Here we collect the formation energy and mean nearest-neighbour distance of 9 crystals that contain carbon. The values come from calculations with rev-vdW-DF2, run in CP2K. The column for mean atomic mass does not come from the calculations. It is taken from the formula.

| crystal | mean atomic mass (u) | formation energy (eV/atom) | mean nearest-neighbour distance (Å) |
|---|---|---|---|
| ZrHf4C5 (Immm) | 86.52 | -1.1157 | 2.315 |
| Hf4Ta3C7 (C2/m) | 95.78 | -1.0322 | 2.253 |
| Zr2TaC3 (P-3m1) | 66.57 | -0.9552 | 2.288 |
| Ti3Ta3Al2C4 (P-3m1) | 65.70 | -0.8183 | 2.257 |
| VC (rock salt) | 31.48 | -0.5576 | 2.076 |
| ZrSi4Ge2C3 (R3m) | 38.49 | 0.0422 | 2.112 |
| TaSi4Ge2C3 (R3m) | 47.46 | 0.1055 | 2.094 |
| Si2SnC (Cm) | 46.72 | 0.3514 | 2.097 |
| Si3Ge2Sn3C4 (P3m1) | 52.81 | 0.5032 | 2.125 |

The mean nearest-neighbour distance ranges from 2.076 Å for VC to 2.315 Å for ZrHf4C5. The mean atomic mass tends to follow the mean nearest-neighbour distance. When the mean nearest-neighbour distance is larger, the mean atomic mass is mostly higher.

An exception is Zr2TaC3. Its mean nearest-neighbour distance of 2.288 Å is larger than the 2.253 Å of Hf4Ta3C7. Its mean atomic mass of 66.57 u is lower than the 95.78 u of Hf4Ta3C7. The mean nearest-neighbour distance of Hf4Ta3C7 (2.253 Å) is close to that of Ti3Ta3Al2C4 (2.257 Å). The mean atomic mass is not. It is 95.78 u for Hf4Ta3C7 and 65.70 u for Ti3Ta3Al2C4.